Computed formation energy, density of states near the Fermi level, Fermi velocity and volume per atom across crystals of space group Immm

The table lists the formation energy, density of states near the Fermi level, Fermi velocity and volume per atom of 18 crystals of space group Immm, calculated with r2SCAN in the unnamed code.

| crystal | formation energy (eV/atom) | DOS within 0.2 eV of the Fermi level (states/eV per atom) | mean Fermi velocity (×10⁵ m/s) | volume per atom (Å³) |
|---|---|---|---|---|
| NiCu2 | 0.043 | 0.545 | 4.870 | 11.030 |
| HfNbSi2 | -0.416 | 0.378 | 6.525 | 16.567 |
| WMo3 | -0.005 | 0.513 | 7.384 | 15.707 |
| Rh2Ir | -0.023 | 1.073 | 5.129 | 13.861 |
| TiNbSi2 | -0.461 | 0.438 | 5.617 | 15.136 |
| NbWSi2 | -0.028 | 0.515 | 7.217 | 14.984 |
| PtRu2 | 0.009 | 0.776 | 5.059 | 14.100 |
| Cu2Rh | 0.086 | 1.018 | 3.186 | 12.376 |
| PdRh2 | 0.085 | 1.714 | 3.193 | 14.098 |
| VNi2 | -0.226 | 0.820 | 3.621 | 11.100 |
| AlRu3 | -0.168 | 0.888 | 3.311 | 13.477 |
| Rh2Ru | 0.010 | 0.901 | 5.182 | 13.628 |
| TiMo3 | -0.140 | 0.620 | 5.070 | 15.616 |
| TaNbSi2 | -0.277 | 0.437 | 8.034 | 15.622 |
| HfSi2 | -0.288 | 0.485 | 6.482 | 15.876 |
| IrRu2 | 0.007 | 0.934 | 6.060 | 13.747 |
| ZrNbSi2 | -0.448 | 0.420 | 6.315 | 16.920 |
| VPt2 | -0.600 | 0.646 | 4.943 | 14.404 |

The highest density of states near the Fermi level in the table belongs to PdRh2, at 1.714 states/eV per atom, and the lowest density of states near the Fermi level to HfNbSi2, at 0.378 states/eV per atom. The density of states near the Fermi level mostly decreases as the volume per atom increases, so a larger volume per atom usually means a lower density of states near the Fermi level. PdRh2 and NiCu2 run against this tendency. PdRh2 has the larger volume per atom of the two (14.098 Å³ against 11.030 Å³), yet its density of states near the Fermi level is higher (1.714 states/eV per atom against 0.545 states/eV per atom). A further exception is found for Rh2Ir relative to VNi2. Its volume per atom of 13.861 Å³ is larger than the value of 11.100 Å³ for VNi2. Its density of states near the Fermi level, however, is higher, at 1.073 states/eV per atom compared with 0.820 states/eV per atom. In the series TiNbSi2 0.438 states/eV per atom, ZrNbSi2 0.420 states/eV per atom, HfNbSi2 0.378 states/eV per atom, one element moves down a group of the periodic table, and the density of states near the Fermi level falls at each step. Averaged over the 4 crystals that contain rhodium, the density of states near the Fermi level is 1.176 states/eV per atom, against 0.601 states/eV per atom for the rest. PtRu2 and PdRh2 have nearly the same volume per atom, 14.100 Å³ and 14.098 Å³, but their density of states near the Fermi level differs clearly, 0.776 states/eV per atom against 1.714 states/eV per atom.